# Calculated band gap and mean nearest-neighbour distance of crystals of space group Cm that contain sulfur

We calculate the band gap and mean nearest-neighbour distance of 6 crystals of space group Cm that contain sulfur with PBE in VASP, and the following table reports the results. The formula of each crystal fixes its mean atomic mass, so this column is not a computed result.

| crystal | mean atomic mass (u) | band gap (eV) | mean nearest-neighbour distance (Å) |
|---|---|---|---|
| BaPbSO5 | 57 | 3.516 | 1.813 |
| CuAgGeS3 | 57 | 0.000 | 2.308 |
| ZnCd4Te2Se2S | 96 | 0.370 | 2.606 |
| Cd3HgSe2S2 | 95 | 0.297 | 2.613 |
| Ge2Sb2Te4S | 103 | 0.000 | 2.758 |
| Pb6TeSe3S2 | 139 | 0.403 | 2.944 |

The mean atomic mass and the mean nearest-neighbour distance largely move together: where the mean atomic mass is higher, the mean nearest-neighbour distance is usually larger too. One exception concerns ZnCd4Te2Se2S and Cd3HgSe2S2: ZnCd4Te2Se2S has the higher mean atomic mass, 96 u compared with 95 u, but its mean nearest-neighbour distance, 2.606 Å, is smaller than the 2.613 Å of Cd3HgSe2S2. The mean nearest-neighbour distance spans a range from 1.813 Å for BaPbSO5 to 2.944 Å for Pb6TeSe3S2. Whether every crystal considered here can be made lies beyond what such calculations show. A few exist only on paper.